The following table gathers 7 crystals that contain niobium, together with their volume per atom and Young's modulus as calculated at the PET-OMat-S level in UPET 0.3.1.

```
crystal   structure  volume per atom (Å³)  Young's modulus (GPa)
TaNb4C5        C2/m                  11.4                 405.92
HfNb5C5          Cm                  12.6                 360.62
NbRu2Mo        P4mm                  15.8                 153.62
Ta2NbAl9       Fmmm                  16.0                 220.30
NbWMo2         Imm2                  16.4                 260.32
NbMo2         P-3m1                  16.5                 219.73
ScNbSn4        I422                  24.0                  81.10
```

Of all the crystals here, ScNbSn4 has the largest volume per atom (24.0 Å³), while TaNb4C5 has the smallest (11.4 Å³). As a rule, though not without exceptions, the crystals whose Young's modulus is higher are those whose volume per atom is smaller. Not every pair follows the trend. Compare NbWMo2 and NbRu2Mo: the Young's modulus is 260.32 GPa for NbWMo2 and 153.62 GPa for NbRu2Mo, while the volume per atom is 16.4 Å³ and 15.8 Å³, so here the volume per atom is larger for the crystal whose Young's modulus is higher.